The table below lists 13 crystals of space group P3m1 with their elastic constant C33, volume per atom and bulk modulus. All values were calculated with Stillinger-Weber in LAMMPS.

```
crystal       C33 (GPa)  volume per atom (Å³)  bulk modulus (GPa)
Zn3HgS4             124                  21.1                  83
Zn4Hg2SeS5          122                  21.8                  81
Zn5HgTeSe5           98                  24.6                  70
CdHgS2              115                  25.0                  65
Zn5HgTe3S3          115                  25.0                  85
ZnHg3Se2S2          105                  25.1                  65
Zn2Hg2TeSe2S        103                  25.8                  67
Hg6Se5S              86                  27.6                  54
Zn5HgTe5Se           90                  28.2                  53
Cd2Hg2TeSe3          85                  29.3                  50
ZnCdHgTe3            71                  31.9                  47
Hg4Te3Se             69                  32.2                  44
Cd2Hg2Te3Se          72                  32.4                  44
```

If you compare pairs of crystals, the one with the higher bulk modulus mostly has the smaller volume per atom. An example that breaks the pattern: Zn5HgTe3S3 (bulk modulus 85 GPa, volume per atom 25.0 Å³) and Zn4Hg2SeS5 (bulk modulus 81 GPa, volume per atom 21.8 Å³). Although the bulk modulus of Zn5HgTe3S3 is higher, its volume per atom is larger. The mean bulk modulus is 71 GPa for the 7 crystals that contain sulfur and 51 GPa for all others.